### Cohesive energies for a set of crystals that contain sulfur

For 14 crystals that contain sulfur I calculated the cohesive energies with PBEsol, running the calculations in VASP. The table lists the results. Before these calculations, the crystal structures were relaxed with r2SCAN. The column with the mean atomic mass comes from the formulas, not from the calculations.

```
crystal     structure  cohesive energy (eV/atom)  mean atomic mass (u)
Be4S3O          P-43m                      5.045                  18.5
LiBS2           I-42d                      4.617                  20.5
Be2AlCuS4       I-42m                      4.617                  29.6
AlCuS2           R-3m                      4.379                  38.7
LiAlS2          I-42d                      4.341                  24.5
SiS2           rutile                      4.293                  30.7
TeSO6             R-3                      3.977                  32.0
Ga2S3            Imm2                      3.923                  47.1
AlPSe2S2           C2                      3.865                  46.7
SnS2            I-42d                      3.741                  60.9
AgGaS2           P3m1                      3.625                  60.4
SnSeS      I2_12_12_1                      3.592                  76.6
In2TeS4          I4/m                      3.493                  69.4
InTlTeS4          I-4                      3.279                  82.1
```

The mean atomic mass and the cohesive energy tend to run against each other: where the mean atomic mass is higher, the cohesive energy is mostly lower. This does not hold for AlCuS2 and SiS2: AlCuS2 has the higher mean atomic mass of the two, 38.7 u against 30.7 u, and still the higher cohesive energy, 4.379 eV/atom against 4.293 eV/atom. For the 3 crystals that contain tellurium, the cohesive energy averages 3.583 eV/atom, against 4.185 eV/atom for the remaining ones.